### Computed densities, crystals that contain phosphorus

Scope: 6 crystals that contain phosphorus. Quantities: densities. Method: PET-OMAD-S, run in UPET 0.3.1. Unlike the other columns, the mean atomic mass is fixed by the formula alone.

```
crystal,density (g/cm³),mean atomic mass (u)
Sc2AlP3 (P-6m2),3.263,34.97
TlBAsP (R3m),6.758,80.27
Na3PSe3 (P2_13),3.292,48.12
Nb2Cd3Sb3P (R3m),6.497,102.14
Zn2SiSnP4 (I-4),4.077,50.18
AlIn4SbAs2P2 (C2),5.061,81.98
```

Most crystals with a higher mean atomic mass also show a higher density. The tendency does not hold for Nb2Cd3Sb3P and TlBAsP. Although Nb2Cd3Sb3P has the higher mean atomic mass, 102.14 u against 80.27 u, its density of 6.497 g/cm³ is lower than the 6.758 g/cm³ of TlBAsP. Nb2Cd3Sb3P has the heavier atoms but is the less dense of the two. The reason is the room its atoms take up, with a volume per atom of 26.11 Å³ against 19.72 Å³ for TlBAsP. Density is mean atomic mass over volume per atom, so the larger volume outweighs the higher mass. The extremes of density are 6.758 g/cm³ for TlBAsP and 3.263 g/cm³ for Sc2AlP3.

The calculations do not address whether these crystals can all be made. Some have not been made.